For 6 crystals of space group P1 that contain oxygen I computed the minimum direct gap, effective electron mass and lattice parameter b with PBE in Quantum ESPRESSO. The table gives the results.

```
crystal,minimum direct gap (eV),electron mass (mₑ),b (Å)
TiSi2GeN4O2,2.674,2.0,5.4586
Zr2N2O,1.966,1.0,5.5417
SiGe3N4O2,3.130,0.4,5.4767
TaNb2VO10,1.639,1.5,5.5154
Zr2HfGeO8,4.030,1.6,5.1121
ZnBe10CdO12,3.255,0.6,5.3889
```

Zr2N2O has the largest lattice parameter b in the table (5.5417 Å), and Zr2HfGeO8 has the smallest lattice parameter b (5.1121 Å). In general, where the lattice parameter b is larger, the minimum direct gap tends to be smaller. An exception to this tendency: Zr2N2O has a lattice parameter b of 5.5417 Å, above the 5.5154 Å of TaNb2VO10, but its minimum direct gap (1.966 eV) is larger than that of TaNb2VO10 (1.639 eV). Averaged over the 3 crystals that contain nitrogen, the lattice parameter b is 5.4923 Å, against 5.3388 Å for the rest.